# Mean nearest-neighbour distance, longitudinal speed of sound, shear modulus and minimum optical phonon frequency of crystals that contain aluminium

Below are mean nearest-neighbour distance, longitudinal speed of sound, shear modulus and minimum optical phonon frequency of 13 crystals that contain aluminium. All values were calculated with MACE-MPA-0 in MACE.

```
crystal       structure  mean nearest-neighbour distance (Å)  longitudinal speed of sound (km/s)  shear modulus (GPa)  min. optical phonon at Γ (cm⁻¹)
Al2CoRu          I4/mmm                                 2.54                               7.100               118.24                              157
AlGaO3              R3c                                 1.90                               8.520               116.38                              185
MgAl2N2            R-3m                                 2.01                               9.022                73.95                              147
Al5Co3            Im-3m                                 2.53                               6.896                68.88                             -115
TiAlCoAg           P4mm                                 2.57                               5.328                53.30                               95
YSc2AlO6          P-6m2                                 2.03                               7.223                47.48                             -167
AlNi2Si          P4/mmm                                 2.46                               6.199                44.10                              120
NbAlO4           I4_1/a                                 1.84                               6.797                40.54                              157
Al4As3P           I-42m                                 2.42                               6.482                38.51                              111
Al3Ga4As6P        I-4m2                                 2.46                               5.318                35.84                               48
Al8As4P3N           R3m                                 2.27                               6.466                34.10                               72
Al2Ga3Sb3As2        R3m                                 2.57                               4.330                26.33                               34
TiAlAgTe4           I-4                                 2.67                               2.285                 7.04                               32
```

Shear modulus spans from 7.04 GPa for TiAlAgTe4 to 118.24 GPa for Al2CoRu. Crystals with a higher shear modulus mostly have a higher longitudinal speed of sound, with some exceptions. One exception: the shear modulus of TiAlCoAg is higher than that of NbAlO4, 53.30 GPa against 40.54 GPa, yet its longitudinal speed of sound, 5.328 km/s, is lower than 6.797 km/s. Al2CoRu and MgAl2N2 give another counterexample. The shear modulus of Al2CoRu, 118.24 GPa, is higher than the 73.95 GPa of MgAl2N2, while the longitudinal speed of sound of Al2CoRu, 7.100 km/s, is lower than the 9.022 km/s of MgAl2N2. Crystals that contain cobalt (3 of them) average 80.14 GPa in shear modulus. The others average 46.43 GPa. Imaginary frequencies are written as negative values here. Any such value means the structure is not stable in this form. Calculations like these say nothing on whether all the crystals can be made. Some of them exist only on paper.